**Survey of net spin moment per atom and volume per atom across crystals that contain titanium**

Calculations with LDA in the unnamed plane-wave code provided the net spin moment per atom and volume per atom of 19 crystals that contain titanium, which are presented in the following table.

```
crystal    structure  net moment per atom (μB)  volume per atom (Å³)
ScTiO3          R-3c                     0.150                 10.31
TiVPb2S6        Pmm2                     0.090                 21.18
EuTiO3        I4/mcm                     1.357                 11.21
TiTaNbVO8         Cm                     0.196                 12.33
TiReS4         P-6m2                     0.000                 17.13
CsTiTeSe        Pmm2                     0.249                 37.49
YTiO3            R3c                     0.188                 11.36
SrEuTi2O6      I-42m                     0.679                 11.30
TiFe2       P6_3/mmc                     0.280                 11.47
TiNbV2O8        Imm2                     0.243                 10.09
TiNbVWO8          Cm                     0.123                 11.93
BaEuTi2O6      I-42m                     0.680                 11.73
TiTa2VO8          Cm                     0.197                 12.33
Sr2TiMoO6       I4/m                     0.000                 11.72
CsTiSeS         Pmm2                     0.221                 31.10
CsTiSeO         Pmm2                     0.165                 24.80
TiVO3            R3c                     0.241                  9.53
TiNbVMoO8         Cm                     0.083                 11.85
TiVO4           Cmmm                     0.163                  9.74
```

- BaEuTi2O6 and TiNbVMoO8 have nearly the same volume per atom (11.73 Å³ and 11.85 Å³), yet their net spin moment per atom values differ clearly, at 0.680 μB against 0.083 μB.
- The data do not indicate a systematic dependence of the net spin moment per atom on the volume per atom.
- The mean net spin moment per atom is 0.905 μB for the 3 entries that contain europium and 0.162 μB for all other entries.